Calculated net spin moment per atom and density of states near the Fermi level of crystals of space group P3m1

For 8 crystals of space group P3m1, the net spin moment per atom and density of states near the Fermi level were calculated with PBEsol using VASP, and the results are given below. A prior relaxation with PBE provided the crystal structures for these calculations. Values of mean atomic mass follow from each formula and are not outputs of the calculations. The results say nothing about whether all of these crystals can be made, and some of them exist only on paper.

```
crystal,net moment per atom (μB),DOS within 0.2 eV of the Fermi level (states/eV per atom),mean atomic mass (u)
TiMoN2,0.1,0.4,43.0
TaCrMoC3,0.3,0.5,60.8
MnNiPI,0.8,0.5,67.9
Ta2CrRuN4,0.2,0.4,71.4
CoNiRu,0.6,1.5,72.9
MnHgS2,1.2,0.0,79.9
MnCdPI,1.0,0.5,81.3
CoPd,1.1,1.1,82.7
```

The net spin moment per atom ranges from 0.1 μB for TiMoN2 to 1.2 μB for MnHgS2. The net spin moment per atom generally follows the mean atomic mass: a higher mean atomic mass mostly comes with a larger net spin moment per atom. Compare Ta2CrRuN4 and TaCrMoC3: the mean atomic mass is 71.4 u for Ta2CrRuN4 and 60.8 u for TaCrMoC3, yet the net spin moment per atom of Ta2CrRuN4, 0.2 μB, is smaller than that of TaCrMoC3, 0.3 μB. Averaged over the 3 crystals that contain manganese, the net spin moment per atom is 1.0 μB, compared with 0.5 μB for the rest.